For 15 films with (11-20) faces that contain chlorine, the table gives the minimum direct gap, surface energy and ionisation energy. The values come from calculations with PBEsol, carried out in GPAW 26.7.0.

```
crystal	crystal structure	film	minimum direct gap (eV)	surface energy (J/m²)	ionisation energy (eV)
GeSnPCl(11-20)	R3m	5.9 Å	0.611	0.42	4.8
Tl2BrCl(11-20)	R-3m	4.5 Å	3.603	0.11	5.8
Li4PCl(11-20)	R-3m	4.2 Å	1.651	0.41	3.9
Ba2PCl(11-20)	R-3m	4.6 Å	1.349	0.51	3.0
LiAgCl2(11-20)	R3m	4.0 Å	3.336	0.13	6.4
PbHCl(11-20)	P6_3/mmc	7.8 Å	0.844	0.15	4.4
Cu2AsCl(11-20)	P3m1	5.0 Å	0.290	0.22	4.9
CuAgBrCl(11-20)	P3m1	6.0 Å	1.516	0.04	5.6
Ag2BrCl(11-20)	R-3m	3.9 Å	1.633	0.26	6.0
ZnCdNCl(11-20)	R3m	5.2 Å	0.974	0.49	5.0
Mg2PCl(11-20)	P-6m2	6.7 Å	1.730	0.35	4.9
Ca2SbCl(11-20)	P3m1	9.2 Å	1.290	0.50	4.1
Cs2BrCl(11-20)	R-3m	5.0 Å	4.272	0.16	5.5
Cd2PCl(11-20)	R3m	4.3 Å	2.427	0.20	5.7
Cs2TiBr3Cl3(11-20)	R3m	7.4 Å	1.911	0.09	6.5
```

The ionisation energy and the surface energy broadly run in opposite directions. Ag2BrCl(11-20) and PbHCl(11-20) form an exception. The ionisation energy of Ag2BrCl(11-20) (6.0 eV) is higher than that of PbHCl(11-20) (4.4 eV). Even so, the surface energy of Ag2BrCl(11-20) (0.26 J/m²) is higher than that of PbHCl(11-20) (0.15 J/m²).